## Computed distance to the site's neighbours and maximum gap near the Fermi level for antimony-doped crystals

Here are the distance to the site's neighbours and maximum gap near the Fermi level of 7 antimony-doped crystals, as obtained from r2SCAN calculations with VASP.

```
crystal      crystal structure                      defect  mean distance to neighbours (Å)  max. gap near the Fermi level (eV)
Pb2SeS                  P4/nmm  Sb-doped, cell of 32 atoms                             3.10                                0.34
Sn2Pb4Te5Se               P3m1  Sb-doped, cell of 36 atoms                             3.07                                0.57
PtS                   P4_2/mmc  Sb-doped, cell of 32 atoms                             2.61                                0.32
ZnCu2SiTe4               I-42m  Sb-doped, cell of 32 atoms                             2.56                                0.28
Zr3Si5C8                   P-4  Sb-doped, cell of 32 atoms                             2.17                                0.64
Sr3Sn2O7                  Cmcm  Sb-doped, cell of 24 atoms                             2.05                                2.26
KAlSiO4                   P6_3  Sb-doped, cell of 42 atoms                             1.94                                2.32
```

The extremes of the maximum gap near the Fermi level are Sb-doped KAlSiO4 at 2.32 eV and Sb-doped ZnCu2SiTe4 at 0.28 eV. The maximum gap near the Fermi level and the distance to the site's neighbours tend to move in opposite directions in this table. Compare Sb-doped Pb2SeS with Sb-doped ZnCu2SiTe4: at 0.34 eV against 0.28 eV, the maximum gap near the Fermi level of Sb-doped Pb2SeS is larger, while its distance to the site's neighbours of 3.10 Å is larger than the 2.56 Å of Sb-doped ZnCu2SiTe4.